For 15 point defects in crystals that contain oxygen, we calculated the change in volume per atom, distance to the site's neighbours and gap between filled and empty levels with r2SCAN, using VASP, and collect the results in the following table.

```
crystal    crystal structure                      defect  change in volume (%)  mean distance to neighbours (Å)  gap between filled and empty levels (eV)
ScAsO4              I4_1/amd                    16.7% Si                -0.729                            1.628                                      0.18
LiV2O5                  Pnma   W-doped, cell of 32 atoms                 0.934                            1.808                                      0.00
Y2TaNbO8                  P2                     6.25% N                 0.787                            1.923                                      1.21
ZrHf3O8                I-42m  Cu-doped, cell of 24 atoms                -0.471                            1.942                                      0.29
NbPO5                 P4/nmm  Ta-doped, cell of 28 atoms                -0.416                            1.944                                      3.73
SiO2                P4_12_12                      25% Sb                 9.511                            1.971                                      0.93
ZnCd3O4                P-43m  Mg-doped, cell of 32 atoms                -0.011                            1.977                                      0.33
HfTiO4              P2_12_12  Ta-doped, cell of 24 atoms                 0.085                            1.993                                      0.00
GeSn3O8                 Cmmm  Ga-doped, cell of 24 atoms                -1.676                            1.999                                      0.00
Si2GeSnO8                 Pm                     6.25% F                 4.077                            2.035                                      0.00
MgCuO2                P2_1/m  In-doped, cell of 32 atoms                 0.810                            2.126                                      0.00
ZrTiO4                  P2/c   Y-doped, cell of 24 atoms                 2.453                            2.334                                      0.00
SiGeN2O                 P2_1                      25% As                 4.295                            2.337                                      1.27
Sr3SiO                  Pnma                     12.5% P                 4.550                            2.808                                      0.00
Sr2ZrTiO6               I4/m  Ca-doped, cell of 40 atoms                -0.717                            2.818                                      3.14
```

We find no clear connection between the change in volume per atom and the gap between filled and empty levels for these crystals.